Calculated mean nearest-neighbour distance, ionisation energy and band gap of films that contain germanium

The table lists the mean nearest-neighbour distance, ionisation energy and band gap of 11 films that contain germanium. All values were calculated with LDA in CP2K.

| crystal | crystal structure | film | mean nearest-neighbour distance (Å) | ionisation energy (eV) | band gap (eV) |
|---|---|---|---|---|---|
| SiGeO4(100) | P-42_1m | 6.5 Å | 1.7485 | 8.87 | 3.24 |
| Ge3N4(0001) | P6_3/m | 6.2 Å | 1.7512 | 6.36 | 1.35 |
| Ge3S2O4(101) | – | 7 Å, S at the surface | 1.9255 | 6.27 | 1.11 |
| CdGeAs2(110) | I-42d | 16.8 Å | 2.4508 | 5.00 | 0.56 |
| Ge2TeS(010) | Cm | 11.9 Å | 2.5049 | 4.95 | 0.73 |
| Ge3TeSeS(010) | Cm | 7.9 Å | 2.5174 | 4.97 | 0.77 |
| GeSnTeS(11-20) | R3m | 4.2 Å | 2.5465 | 4.99 | 0.92 |
| GeSnTeSe(11-20) | R3m | 6.3 Å | 2.6151 | 4.76 | 0.40 |
| Ge2SnTe2Se(11-20) | P3m1 | 6.3 Å | 2.6304 | 4.87 | 0.44 |
| CdGeTe2(11-20) | – | 8 Å, Cd at the surface | 2.7528 | 5.14 | 0.59 |
| Ge3Sn2Te5(11-20) | – | 10 Å, Sn at the surface | 2.7992 | 4.62 | 0.27 |

The ionisation energy and the band gap tend to rise together. This holds for most, though not necessarily all, entries. CdGeAs2(110) does not fit this pattern when set beside Ge2TeS(010). Its ionisation energy is higher, 5.00 eV against 4.95 eV. Its band gap is smaller, 0.56 eV against 0.73 eV.

The tendency also fails for CdGeTe2(11-20) relative to Ge3TeSeS(010). Here CdGeTe2(11-20) is the crystal with the higher ionisation energy, 5.14 eV as opposed to 4.97 eV. Its band gap, however, is smaller than that of Ge3TeSeS(010), with 0.59 eV as opposed to 0.77 eV. Taken together, the 7 crystals that contain tellurium average 0.59 eV in band gap. The remaining crystals average 1.57 eV. SiGeO4(100) has the largest band gap of the table, 3.24 eV. Ge3Sn2Te5(11-20) has the smallest, 0.27 eV.